The mean nearest-neighbour distance and surface energy of 17 films with (11-20) faces fill the table below. None of these numbers is measured. SevenNet 0.13.0 computes them all with SevenNet-0.

```
crystal           crystal structure    film  mean nearest-neighbour distance (Å)  surface energy (J/m²)
Ga3SbAsP(11-20)                P3m1   4.1 Å                                2.433                   0.37
MgZnSeS(11-20)                 P3m1   4.0 Å                                2.368                   0.34
Ga3InP4(11-20)                 P3m1   7.9 Å                                2.370                   0.55
ZrHf2CN(11-20)                  R3m   9.7 Å                                2.159                   2.01
ZrHfNbN3(11-20)                P3m1   4.8 Å                                2.144                   2.08
TiNbCN(11-20)                   R3m   9.2 Å                                2.077                   2.39
Y2Te2O(11-20)                 P-6m2   6.0 Å                                2.599                   0.46
CoNiSi3Ge(11-20)                R3m   5.7 Å                                2.308                   0.99
HfTiNbN3(11-20)                P3m1   4.6 Å                                2.081                   2.17
CaSi2(11-20)                   R-3m   9.5 Å                                2.612                   0.78
ZrAl(11-20)                 WC type  10.8 Å                                2.745                   1.39
TiNbN2(11-20)                 P-6m2   7.3 Å                                2.070                   2.45
BaAg2S2(11-20)                P-3m1   8.8 Å                                2.674                   0.38
RbLaO2(11-20)                  R-3m   3.8 Å                                2.327                   0.50
BN(11-20)                  wurtzite   5.1 Å                                1.475                   2.08
AlP(11-20)                NiAs type   5.4 Å                                2.422                   0.73
LuZnCuAs2(11-20)               P3m1   4.0 Å                                2.516                   0.70
```

The surface energy ranges from 0.34 J/m² for MgZnSeS(11-20) up to 2.45 J/m² for TiNbN2(11-20). The table shows an opposing tendency: a higher surface energy usually goes with a smaller mean nearest-neighbour distance. With a surface energy of 1.39 J/m², ZrAl(11-20) outranks MgZnSeS(11-20) at 0.34 J/m². Its mean nearest-neighbour distance, however, comes out larger: 2.745 Å for ZrAl(11-20) against 2.368 Å for MgZnSeS(11-20).